For 13 crystals of the Cu3Au type we computed the lattice parameter a, elastic constant C44 and density with PET-OMAD-S in UPET, and the results are collected in the table. The mean atomic mass in the table is not a result of the calculations but follows directly from the formula.

```
crystal,a (Å),C44 (GPa),density (g/cm³),mean atomic mass (u)
CaPb3,4.863,22,9.56,165
CaTl3,4.761,20,10.05,163
LaSn3,4.739,29,7.73,124
Zr3Hf,4.449,39,8.52,113
NaGe3,4.217,21,5.33,60
Au3As,4.114,10,15.88,166
TaAg3,4.079,39,12.34,126
ZrIr3,3.932,189,18.25,167
NbIr3,3.884,233,18.98,167
TaIr3,3.882,249,21.50,189
Zn3Au,3.873,31,11.24,98
LiPt3,3.824,131,17.58,148
VIr3,3.794,265,19.09,157
```

- Sorted from the highest elastic constant C44 to the lowest elastic constant C44, the list starts with VIr3 at 265 GPa and ends with Au3As at 10 GPa.
- If you compare two crystals from the table, the one with the higher elastic constant C44 usually also has the higher density.
- An example that breaks the trend is Zr3Hf, which has a higher elastic constant C44 than Au3As (39 GPa and 10 GPa) but a density that is lower (8.52 g/cm³ and 15.88 g/cm³).
- If we split the table into the 4 crystals that contain iridium and the rest, the mean elastic constant C44 comes out at 234 GPa and 38 GPa respectively.